Given: the formation energy and volume per atom of 12 crystals of two elements, as calculated with r2SCAN in VASP 6.6.1.

\begin{tabular}{lrrr}
\hline
crystal & structure & formation energy (eV/atom) & volume per atom (Å³) \\
\hline
V3Zn & Cu3Au type & 0.0262 & 13.43 \\
Al2Os & Pnma & -0.5294 & 13.93 \\
TaRu2 & P6\_422 & -0.0481 & 15.27 \\
CdPt3 & Cu3Au type & -0.2220 & 16.13 \\
NaGa2 & I4/mmm & -0.0585 & 19.52 \\
Ag5Hg4 & I4/mmm & 0.0464 & 19.57 \\
Ag2Se & antifluorite & -0.0891 & 21.76 \\
PtTe & NiAs type & -0.1955 & 21.90 \\
Sc2Se3 & Immm & -1.9528 & 24.59 \\
Sn3P4 & P-43m & 0.0400 & 25.25 \\
In2Bi & antifluorite & 0.0914 & 34.59 \\
La5Pb3 & P6\_3/mcm & -0.7581 & 35.57 \\
\hline
\end{tabular}

The formation energy gives no clear guide to the volume per atom here. The largest volume per atom belongs to La5Pb3, at 35.57 Å³, and the smallest volume per atom to V3Zn, at 13.43 Å³.